# Calculated density, band gap and formation energy of crystals of space group P6_3/mmc that contain chlorine

This exercise uses calculated data for 7 crystals of space group P6_3/mmc that contain chlorine. The table gives density, band gap and formation energy, obtained with PBEsol in VASP 6.6.1. The mean atomic mass is not a calculated result. It follows directly from the chemical formula.

```
crystal,density (g/cm³),mean atomic mass (u),band gap (eV),formation energy (eV/atom)
CaHCl,2.577,25.51,3.38,-1.508
K3Mo2ClO7,3.213,35.13,3.32,-2.100
RbNiCl3,3.497,50.10,0.82,-1.222
RbZnCl3,3.400,51.44,4.09,-1.516
BaHCl,4.337,57.93,2.91,-1.606
CsNiCl3,3.888,59.59,0.92,-1.258
PbHCl,7.103,81.22,0.00,-0.386
```

A tendency appears when we sort by the density. As the density becomes higher, the mean atomic mass mostly becomes higher. An exception to the trend: RbNiCl3 has a higher density than RbZnCl3 (3.497 g/cm³ against 3.400 g/cm³), but a lower mean atomic mass (50.10 u against 51.44 u). For PbHCl the density is 7.103 g/cm³, the highest value in the table. For CaHCl it is 2.577 g/cm³, the lowest value.

Keep in mind that PBEsol tends to give band gaps below the measured values.